### Summary of computed distance to the site's neighbours and maximum atomic spin moment for point defects in crystals that contain magnesium

Listed below are the distance to the site's neighbours and maximum atomic spin moment of 18 point defects in crystals that contain magnesium, each computed at the PBE level with VASP.

| crystal | crystal structure | defect | mean distance to neighbours (Å) | max. spin moment of an atom (μB) |
|---|---|---|---|---|
| MgZnSi2O6 | R3 | 12.5% Ga | 1.978 | 0.07 |
| MgZnO2 | Pmmn | 12.5% Na | 2.277 | 0.08 |
| MgZnCdO3 | P3m1 | Li-doped, cell of 24 atoms | 2.055 | 0.11 |
| MgTe | Cmc2_1 | As-doped, +1.5% biaxial strain in the (10-10) plane, cell of 32 atoms | 2.665 | 0.25 |
| NaMgBO3 | C2/c | 25% Ge | 1.771 | 0.25 |
| Mg2SeS | P3m1 | Sb-doped, cell of 36 atoms | 2.770 | 0.26 |
| Mg4TiN4 | P-43m | 6.25% C | 2.223 | 0.30 |
| MgSiN2 | P3m1 | C-doped, cell of 36 atoms | 1.728 | 0.33 |
| MgZn2CdO4 | P3m1 | N-doped, cell of 32 atoms | 1.988 | 0.33 |
| Mg2GeSnN4 | Pc | 6.25% C | 2.153 | 0.34 |
| Mg2ZnCdS4 | I-42m | Cu-doped, +1.2% biaxial strain in the (001) plane, cell of 32 atoms | 2.334 | 0.38 |
| MgZnGe2O6 | R3 | Ag-doped, cell of 40 atoms | 2.265 | 0.43 |
| MgO | rock salt | N-doped, cell of 54 atoms | 2.143 | 0.44 |
| Mg2NbAlO6 | R3 | 25% Au | 2.343 | 0.47 |
| MgZn2Cd2O5 | R3m | Cu-doped, cell of 30 atoms | 1.989 | 0.55 |
| MgZn3O4 | P-43m | 16.7% Cu | 2.010 | 0.56 |
| CaMgF4 | I4_1md | Au-doped, cell of 24 atoms | 2.299 | 0.64 |
| MgGeBr6 | – | Fe-doped, sheet, cell of 32 atoms | 2.437 | 1.90 |

The data gave no indication that the distance to the site's neighbours and the maximum atomic spin moment were related.